The transverse speed of sound and bulk modulus below are computed values. We got them with PBEsol in VASP, for 9 crystals of space group Cmmm. One column doesn't come from the calculations: the mean atomic mass. You get that from the formula.

```
crystal    transverse speed of sound (km/s)  bulk modulus (GPa)  mean atomic mass (u)
W3MoSi8                                4.68              229.87                    73
ScAlIn2N4                              4.21              202.81                    45
SiSn2PbO8                              3.52              193.41                    50
TiMo                                   2.43              190.07                    72
TiSi                                   3.66              144.15                    38
Ge4TeSe3                               2.79               63.26                    82
BaSrAl8                                2.93               56.12                    44
Sn4TeSe3                               2.16               53.23                   105
Pb4TeSe3                               1.86               51.20                   149
```

Now compare the bulk modulus with the transverse speed of sound. A higher bulk modulus mostly comes with a higher transverse speed of sound. But look at TiMo and BaSrAl8. TiMo has the higher bulk modulus, 190.07 GPa against 56.12 GPa. Yet its transverse speed of sound is lower: 2.43 km/s against 2.93 km/s. For the transverse speed of sound, the two ends are W3MoSi8 at 4.68 km/s and Pb4TeSe3 at 1.86 km/s. Average the transverse speed of sound over the 3 crystals that contain selenium. You get 2.27 km/s. Over the rest, 3.57 km/s.